**Table of Poisson's ratio, bulk modulus and Debye temperature for crystals that contain gallium**

Calculated here with PET-OMat-S in UPET: Poisson's ratio, bulk modulus and Debye temperature of 9 crystals that contain gallium, one row per crystal.

```
crystal        structure  Poisson's ratio  bulk modulus (GPa)  elastic Debye temperature (K)
Sc4GaInN6           Pmmm            0.250               188.5                         671.25
MnGa2O4           spinel            0.361               156.5                         444.80
GaIn2B2P5            R3m            0.285                79.5                         385.30
Al2Ga2InP5           R3m            0.254                74.2                         416.59
Ga2B2Sb3P           Fmm2            0.259                72.6                         331.20
Al3Ga2InAs5P          Cm            0.251                63.4                         339.46
AlGa3SbAsP2           Pm            0.243                61.6                         341.31
AlGa3In4As4P4         P1            0.261                60.1                         307.21
Al6GaSb7           I-4m2            0.257                48.7                         273.95
```

Sc4GaInN6 has the highest bulk modulus of the set, 188.5 GPa, while the lowest bulk modulus is that of Al6GaSb7, 48.7 GPa. On the whole, bulk modulus and Debye temperature rise together. Where the bulk modulus is higher, the Debye temperature is mostly higher too.

Compared with AlGa3SbAsP2, Ga2B2Sb3P has a higher bulk modulus, 72.6 GPa against 61.6 GPa, and nevertheless a lower Debye temperature, 331.20 K against 341.31 K. Averaged over the 5 crystals that contain aluminium, the bulk modulus is 61.6 GPa. The remaining crystals average 124.3 GPa.